Computed density of states near the Fermi level and work function of selected films with (11-20) faces

Table contents: density of states near the Fermi level and work function of 12 films with (11-20) faces, from LDA calculations performed with VASP.

| crystal | crystal structure | film | DOS within 0.2 eV of the Fermi level (states/eV per atom) | work function (eV) |
|---|---|---|---|---|
| Ag2F(11-20) | CdI2 type | 7.2 Å | 0.139 | 4.710 |
| Ge3C(11-20) | P3m1 | 3.6 Å | 0.170 | 4.624 |
| Tl3SnPb2(11-20) | – | 10 Å, Sn at the surface | 0.440 | 4.155 |
| MgAg(11-20) | R-3m | 4.5 Å | 0.450 | 3.772 |
| Ba3Sc2Si10(11-20) | – | 10 Å, Sc at the surface | 0.503 | 4.862 |
| Ta3Nb2N5(11-20) | – | 7 Å, Nb at the surface | 0.529 | 4.285 |
| NbN(11-20) | WC type | 7.3 Å | 0.556 | 4.309 |
| VBC(11-20) | P-6m2 | 6.9 Å | 0.625 | 5.234 |
| WN(11-20) | WC type | 4.3 Å | 0.642 | 4.699 |
| La2NiSi3(11-20) | P-6m2 | 8.1 Å | 0.787 | 3.796 |
| LaCo2Ge(11-20) | R-3m | 6.1 Å | 0.820 | 3.752 |
| CoPt(11-20) | – | 8 Å, Co at the surface | 1.369 | 5.258 |

Work function and density of states near the Fermi level show no systematic correlation here. The work function of CoPt(11-20), 5.258 eV, is the maximum of the set. The minimum, 3.752 eV, belongs to LaCo2Ge(11-20). Ag2F(11-20) and WN(11-20) have nearly equal work function (4.710 eV and 4.699 eV) but clearly different density of states near the Fermi level (0.139 states/eV per atom and 0.642 states/eV per atom).